We list below the change in volume per atom, distance to the site's neighbours and maximum gap near the Fermi level of 16 sulfur-doped crystals. None of these numbers is measured: all come from r2SCAN calculations run in the unnamed plane-wave code.

```
crystal     crystal structure                     defect  change in volume (%)  mean distance to neighbours (Å)  max. gap near the Fermi level (eV)
BaTe                rock salt  S-doped, cell of 32 atoms                  -1.6                            3.371                                2.00
KCl                 rock salt  S-doped, cell of 32 atoms                   0.7                            3.198                                4.44
AuSbTe                   C2/c  S-doped, cell of 36 atoms                  -1.0                            3.130                                0.60
GaInAsP                   R3m  S-doped, cell of 28 atoms                   1.0                            2.575                                0.73
Ga2In2AsP3               Cmm2  S-doped, cell of 32 atoms                   0.3                            2.549                                0.94
YSc2InN4                I-4m2  S-doped, cell of 32 atoms                   3.5                            2.503                                0.99
Ga3SbAs2                 P3m1  S-doped, cell of 24 atoms                  -1.6                            2.500                                0.31
ScInN2                 Pmn2_1  S-doped, cell of 32 atoms                   3.9                            2.489                                1.77
SrZrO3                   Pnma  S-doped, cell of 40 atoms                   2.7                            2.424                                3.74
Ba2SnO4                I4/mmm  S-doped, cell of 35 atoms                   4.2                            2.405                                3.02
NbInO4                   P2/c  S-doped, cell of 24 atoms                   4.7                            2.390                                2.94
GaInO3               P6_3/mmc  S-doped, cell of 30 atoms                   4.1                            2.385                                1.86
Al4Bi2O9                 Pbam  S-doped, cell of 30 atoms                   4.1                            2.309                                2.89
AuO                    P2_1/c  S-doped, cell of 32 atoms                   2.3                            2.262                                0.32
Bi2SiO5                Cmc2_1  S-doped, cell of 32 atoms                   4.1                            2.060                                2.94
LaCuO2                   R-3m  S-doped, cell of 32 atoms                   3.1                            1.997                                2.57
```

Although S-doped Ga3SbAs2 and S-doped ScInN2 are nearly equal in distance to the site's neighbours, at 2.500 Å and 2.489 Å, they differ clearly in change in volume per atom, at -1.6 % and 3.9 %. The distance to the site's neighbours and the change in volume per atom tend to move in opposite directions: crystals with a larger distance to the site's neighbours usually have a smaller change in volume per atom. S-doped Ba2SnO4 and S-doped LaCuO2 go against this. Although S-doped Ba2SnO4 has the larger distance to the site's neighbours of the two (2.405 Å and 1.997 Å), its change in volume per atom of 4.2 % is larger than the 3.1 % of S-doped LaCuO2. Of the crystals in the table, 8 contain oxygen. Their mean change in volume per atom is 3.7 %, while that of the others is 0.6 %.